# Table of ionisation energy, electron affinity and surface energy for films with (001) faces

In this experiment 18 films with (001) faces were calculated with PBEsol in VASP 6.6.1, and their ionisation energy, electron affinity and surface energy are set out below.

```
crystal         crystal structure    film  ionisation energy (eV)  electron affinity (eV)  surface energy (J/m²)
Ca3AsN(001)                  Pnma  10.0 Å                    2.05                    1.59                  0.860
LiMgN(001)                   Pnma  10.0 Å                    2.91                    2.49                  1.865
Ba2ZrO4(001)               I4/mmm  13.4 Å                    3.84                    0.88                  0.566
ScInN2(001)              I4_1/amd   4.5 Å                    3.88                    3.84                  1.076
PbS(001)                rock salt  11.8 Å                    4.44                    3.28                  0.226
ZnP2(001)                P4_12_12   9.2 Å                    5.06                    3.68                  0.605
Co2GeSeS2(001)               P2_1  16.6 Å                    5.07                    4.94                  0.905
MgSe(001)               rock salt  13.6 Å                    5.30                    3.52                  0.415
CdS(001)                rock salt   5.4 Å                    5.35                    4.49                  0.332
MgGeO2(001)                  Pnma   5.0 Å                    5.98                    3.04                  0.498
ZnS(001)                 P4_2/mnm  11.4 Å                    6.06                    3.62                  0.548
ZrTiO4(001)                  P2/c  10.2 Å                    6.14                    3.86                  1.094
LiNbO3(001)                  C2/c   4.9 Å                    6.32                    3.41                  1.651
LaNbO4(001)                I4_1/a   5.8 Å                    6.80                    2.63                  0.698
BeO(001)                 P4_2/mnm   6.7 Å                    6.93                    1.65                  1.919
YAsO4(001)                 I4_1/a  11.1 Å                    7.41                    3.73                  0.837
ZnSnO3(001)                  C2/m  15.1 Å                    7.74                    6.02                  0.923
MgF2(001)                    Pa-3   7.4 Å                    8.16                    2.64                  0.868
```

BeO(001) shows the highest surface energy in the table (1.919 J/m²), PbS(001) the lowest (0.226 J/m²). As far as this table goes, the surface energy does not follow the ionisation energy in any clear way.

The 4 crystals that contain sulfur have a mean surface energy of 0.503 J/m², the remainder one of 0.991 J/m². For LaNbO4(001) and BeO(001) the ionisation energy is nearly equal (6.80 eV, 6.93 eV), while the surface energy differs markedly (0.698 J/m², 1.919 J/m²).